Summary of volume per atom and band gap for crystals of space group R3m that contain sulfur

Calculations with HSE06 in VASP 6.6.1 gave the volume per atom and band gap listed here for 12 crystals of space group R3m that contain sulfur.

```
crystal,volume per atom (Å³),band gap (eV)
AgBiS2,27.5,2.2
ZnIn4As4S,26.9,0.6
MgHg3Se2S2,26.9,0.5
ScCdPS,25.7,2.8
Zn2Hg2SeS3,23.7,1.2
Mg2Zn3Se4S,23.6,2.7
ZnHgS2,22.8,1.4
Sn4S7O,22.3,1.9
MgZn3Se2S2,22.2,2.7
CuSiSbS,22.1,1.1
Mg2Zn2SeS3,22.1,2.9
CuSiAsS,19.2,1.1
```

We saw no clear link between the band gap and the volume per atom of these crystals. At the top of the range in band gap stood Mg2Zn2SeS3 with 2.9 eV, and at the bottom MgHg3Se2S2 with 0.5 eV. Averaged over the 3 crystals that contain mercury, the band gap was 1.0 eV, compared with 2.0 eV for the others.